Net spin moments per atom across crystals that contain chromium

Here we have 17 crystals that contain chromium, and the table gives their net spin moments per atom as we calculate them with r2SCAN in VASP. We don't relax the structures in these runs. That step uses PBE+U, a different method, and happens first. The formula alone fixes the mean atomic mass, so that column needs no calculation.

```
crystal,structure,mean atomic mass (u),net moment per atom (μB)
TiCrBiO5,C2/m,48.6,0.000
Ba4CrRuO8,P4/mmm,59.3,0.000
Mg2Nb2CrO8,C2/c,31.9,0.000
Sr5VCr4O14,P-3m1,38.4,0.041
Cr3NiCu4O8,C2/m,37.3,0.125
BaCrB2O6,R-3,30.7,0.200
CrCo4SbO8,C2/m,38.4,0.214
CrTl4CuF8,P4/mmm,77.5,0.273
CsCrCoO4,Pmmn,44.0,0.286
NaCrSi2O6,C2/c,22.7,0.300
Rb2Li3CrO4,Ibam,30.8,0.300
Ba2SrCr2O7,I4/mmm,48.2,0.333
SrCrCuF6,P-31c,35.2,0.333
Ba2CrSO6,I4/mmm,45.5,0.400
Ba3Cr2O6,I4/mmm,55.6,0.545
BaCr4O9,P-6c2,35.0,0.571
Ca4Cr6O13,I-43m,29.6,0.782
```

If we plot mean atomic mass against net spin moment per atom for these crystals, we get no clear pattern.